### Crystals of three elements and their elastic constant C33, band gap and elastic constant C13

The table below lists the elastic constant C33, band gap and elastic constant C13 of 9 crystals of three elements, calculated with PBE in VASP.

| crystal | C33 (GPa) | band gap (eV) | C13 (GPa) |
|---|---|---|---|
| CsTlCl2 (P-3m1) | 29 | 3.5 | 10.62 |
| TiTl2F6 (P-3m1) | 31 | 4.0 | 16.53 |
| Hg4Te3Se (P3m1) | 64 | 0.0 | 22.17 |
| Mg3HgS4 (P3m1) | 82 | 1.3 | 38.38 |
| KNbO3 (R3m) | 194 | 2.5 | 43.99 |
| SiSnC2 (I-42d) | 273 | 1.3 | 110.21 |
| W3MoO12 (R-3) | 262 | 0.4 | 127.85 |
| MoSiC2 (P-4m2) | 341 | 0.0 | 166.35 |
| Ta2VC3 (P-3m1) | 527 | 0.0 | 197.81 |

Among these crystals, CsTlCl2 has the lowest elastic constant C13 (10.62 GPa) and Ta2VC3 the highest (197.81 GPa). There is a clear tendency in the table. Crystals whose elastic constant C33 is higher usually have an elastic constant C13 that is higher. An exception is SiSnC2: its elastic constant C33 is higher than that of W3MoO12 (273 GPa against 262 GPa), yet its elastic constant C13 is lower (110.21 GPa against 127.85 GPa).